Calculated mean nearest-neighbour distance, bulk modulus, density of states near the Fermi level and Fermi velocity of crystals of two elements

The mean nearest-neighbour distance, bulk modulus, density of states near the Fermi level and Fermi velocity shown below were computed for 12 crystals of two elements using LDA in the unnamed plane-wave code.

| crystal | mean nearest-neighbour distance (Å) | bulk modulus (GPa) | DOS within 0.2 eV of the Fermi level (states/eV per atom) | mean Fermi velocity (×10⁵ m/s) |
|---|---|---|---|---|
| GaBi (R-3m) | 3.16 | 55.4 | 0.534 | 11.84 |
| GaBi (NiAs type) | 2.93 | 58.6 | 0.564 | 9.00 |
| LiAg (P4/mmm) | 2.64 | 59.0 | 0.300 | 9.28 |
| Zn2Si (antifluorite) | 2.49 | 90.4 | 0.218 | 10.22 |
| CdAg (P4/mmm) | 2.85 | 112.3 | 0.247 | 14.68 |
| ZnAg (P4/mmm) | 2.66 | 132.4 | 0.234 | 14.70 |
| AuPt (R-3m) | 2.79 | 248.9 | 0.579 | 6.45 |
| TaC (P6_3/mmc) | 2.11 | 281.8 | 0.405 | 6.62 |
| VPt3 (Cu3Au type) | 2.72 | 293.5 | 1.059 | 2.72 |
| HfN (rock salt) | 2.23 | 303.2 | 0.296 | 11.13 |
| TaC (NiAs type) | 2.25 | 328.5 | 0.421 | 4.68 |
| WN (NiAs type) | 2.16 | 432.0 | 0.385 | 8.33 |

The highest bulk modulus in the table belongs to WN (432.0 GPa), and the lowest to GaBi (R-3m) (55.4 GPa). In most cases, a crystal with a larger mean nearest-neighbour distance than another has a lower bulk modulus. Not every pair follows this pattern. Although AuPt has a larger mean nearest-neighbour distance than LiAg, 2.79 Å versus 2.64 Å, its bulk modulus of 248.9 GPa is higher than that of LiAg, which is 59.0 GPa. VPt3 and Zn2Si form one more exception. The mean nearest-neighbour distance is larger for VPt3 (2.72 Å) than for Zn2Si (2.49 Å), whereas the bulk modulus of VPt3 is higher, with 293.5 GPa against 90.4 GPa for Zn2Si. If we separate the 3 crystals that contain silver from the rest, their mean bulk modulus is 101.2 GPa, against 232.5 GPa for the others.